# Crystals that contain oxygen: effective hole mass and band gap

I ran LDA (VWN) calculations in FLEUR on 8 crystals that contain oxygen, and the table below collects their effective hole mass and band gap. All calculations start from structures relaxed with PBE.

| crystal | structure | hole mass (mₑ) | band gap (eV) |
|---|---|---|---|
| NaCoO2 | R-3m | 4.5 | 0.7 |
| ZrGeO4 | Cmmm | 1.7 | 1.2 |
| Li2NbBiO6 | R-3 | 2.0 | 1.2 |
| HfGeO4 | Cmmm | 1.7 | 1.4 |
| TiSiO4 | I4_1md | 1.6 | 1.4 |
| CaTi2SnO6 | P4/mmm | 0.8 | 1.6 |
| ScTaO4 | P-4m2 | 1.3 | 2.5 |
| Li6CdO4 | P4_2/nmc | 1.6 | 2.7 |

The band gap and the effective hole mass tend to move in opposite directions in this table. I note an exception in Li6CdO4 and CaTi2SnO6. The band gap is 2.7 eV for Li6CdO4 and 1.6 eV for CaTi2SnO6, and the effective hole mass is 1.6 mₑ and 0.8 mₑ, so the effective hole mass of Li6CdO4 is larger. For effective hole mass, the range runs from 0.8 mₑ for CaTi2SnO6 up to 4.5 mₑ for NaCoO2. Band gaps calculated with LDA (VWN) are usually smaller than measured ones.